# Volume per atom and density of crystals of space group Im-3m from calculation

Calculations with PBE in VASP 6.6.1 supply the volume per atom and density of the 9 crystals of space group Im-3m gathered in the following table. Only the mean atomic mass was not calculated, since it follows directly from the formula.

<table>
<tr><th>crystal</th><th>volume per atom (Å³)</th><th>density (g/cm³)</th><th>mean atomic mass (u)</th></tr>
<tr><td>Sr4La</td><td>60.3</td><td>2.7</td><td>97.9</td></tr>
<tr><td>Pr4Hg</td><td>38.8</td><td>6.5</td><td>152.8</td></tr>
<tr><td>HfTe4</td><td>32.3</td><td>7.1</td><td>137.8</td></tr>
<tr><td>Sn4P</td><td>29.1</td><td>5.8</td><td>101.2</td></tr>
<tr><td>SnP4</td><td>22.2</td><td>3.6</td><td>48.5</td></tr>
<tr><td>Mo3Si</td><td>17.1</td><td>7.7</td><td>79.0</td></tr>
<tr><td>Nb3B</td><td>16.9</td><td>7.1</td><td>72.4</td></tr>
<tr><td>CdC4</td><td>13.2</td><td>4.0</td><td>32.1</td></tr>
<tr><td>Fe5Co3</td><td>11.6</td><td>8.2</td><td>57.0</td></tr>
</table>

Broadly, the volume per atom and the mean atomic mass move in the same direction: the larger the one, the higher the other, with some exceptions. One exception is Sr4La: its volume per atom is larger than that of HfTe4 (60.3 Å³ against 32.3 Å³), yet its mean atomic mass, 97.9 u, is lower than that of HfTe4, 137.8 u. A further exception is found for SnP4 and Nb3B. SnP4 has the larger volume per atom (22.2 Å³ against 16.9 Å³), yet its mean atomic mass of 48.5 u is lower than the 72.4 u of Nb3B. At the top of the range in volume per atom stands Sr4La with 60.3 Å³, while Fe5Co3, with 11.6 Å³, sits at the bottom.